## Computed electron mean free path at 300 K, mean nearest-neighbour distance and formation energy of crystals that contain molybdenum

Using r2SCAN within the unnamed code, we calculated the electron mean free path at 300 K, mean nearest-neighbour distance and formation energy of 14 crystals that contain molybdenum. The results are collected in the table. Unlike the other columns, the mean atomic mass is determined by the formula alone and not by the calculations.

```
crystal,electron mean free path at 300 K (nm),mean atomic mass (u),mean nearest-neighbour distance (Å),formation energy (eV/atom)
NbMo3 (Immm),18,95.2,2.742,-0.090
NbMo2 (P4/mmm),17,94.9,2.757,-0.109
NbMo (CsCl type),15,94.4,2.788,-0.134
TiMo7 (P4/mmm),14,89.9,2.724,-0.093
TiMoSi4 (F222),10,42.7,2.503,-0.477
TaRh6Mo (P-6m2),9,111.8,2.695,-0.446
TiMo2CN2 (P-6m2),9,46.6,2.159,-0.878
ZrTaMoSi6 (P2),8,59.6,2.559,-0.446
TaReMoP3 (P-6),7,92.7,2.455,-0.658
TaAlMoC (P-6m2),7,79.0,2.303,-0.401
AgPtMo2 (Pmm2),6,123.7,2.722,0.121
Mo2BAs (P-6m2),6,69.4,2.353,-0.169
Nb2MoN3 (P-6m2),4,54.0,2.205,-1.006
TaMo2N3 (P-62m),3,69.1,2.189,-0.717
```

In general, the mean nearest-neighbour distance is larger where the electron mean free path at 300 K is longer, although the relation is not strict. One departure from the trend concerns TiMo2CN2 and AgPtMo2: the electron mean free path at 300 K of TiMo2CN2 is longer (9 nm versus 6 nm), yet its mean nearest-neighbour distance (2.159 Å) is smaller than that of AgPtMo2 (2.722 Å). Among the crystals considered, NbMo3 has the longest electron mean free path at 300 K (18 nm), while TaMo2N3 has the shortest (3 nm). The 4 crystals that contain niobium have a mean electron mean free path at 300 K of 14 nm, compared with 8 nm for the remaining entries.